For 14 single layers, the electron affinity and mean nearest-neighbour distance were calculated with rSCAN in GPAW, and the results are collected in the following table.

```json
[
  {"crystal": "AlN", "electron affinity (eV)": 2.21, "mean nearest-neighbour distance (Å)": 1.79},
  {"crystal": "AlBP2", "electron affinity (eV)": 3.62, "mean nearest-neighbour distance (Å)": 1.96},
  {"crystal": "AlBAs2", "electron affinity (eV)": 3.58, "mean nearest-neighbour distance (Å)": 2.05},
  {"crystal": "SnO", "electron affinity (eV)": 2.48, "mean nearest-neighbour distance (Å)": 2.22},
  {"crystal": "AlBSb2", "electron affinity (eV)": 4.08, "mean nearest-neighbour distance (Å)": 2.25},
  {"crystal": "GaS", "electron affinity (eV)": 3.76, "mean nearest-neighbour distance (Å)": 2.34},
  {"crystal": "MoS2", "electron affinity (eV)": 4.51, "mean nearest-neighbour distance (Å)": 2.40},
  {"crystal": "TiS2", "electron affinity (eV)": 5.83, "mean nearest-neighbour distance (Å)": 2.42},
  {"crystal": "HfPtS4", "electron affinity (eV)": 5.37, "mean nearest-neighbour distance (Å)": 2.44},
  {"crystal": "MoSe2", "electron affinity (eV)": 4.11, "mean nearest-neighbour distance (Å)": 2.53},
  {"crystal": "GaTe", "electron affinity (eV)": 3.78, "mean nearest-neighbour distance (Å)": 2.55},
  {"crystal": "MoTe2", "electron affinity (eV)": 4.00, "mean nearest-neighbour distance (Å)": 2.72},
  {"crystal": "Bi2Se3", "electron affinity (eV)": 5.09, "mean nearest-neighbour distance (Å)": 2.90},
  {"crystal": "Bi2Te3", "electron affinity (eV)": 4.47, "mean nearest-neighbour distance (Å)": 3.11}
]
```

The mean nearest-neighbour distance ranges from 1.79 Å for AlN to 3.11 Å for Bi2Te3. The electron affinity tends to be larger where the mean nearest-neighbour distance is larger.

The tendency does not hold for GaTe and MoS2. Here GaTe has the larger mean nearest-neighbour distance (2.55 Å, against 2.40 Å for MoS2), but its electron affinity, 3.78 eV, is smaller than the 4.51 eV found for MoS2. The crystals SnO and AlBSb2 have nearly the same mean nearest-neighbour distance (2.22 Å and 2.25 Å), yet their electron affinities differ clearly (2.48 eV and 4.08 eV).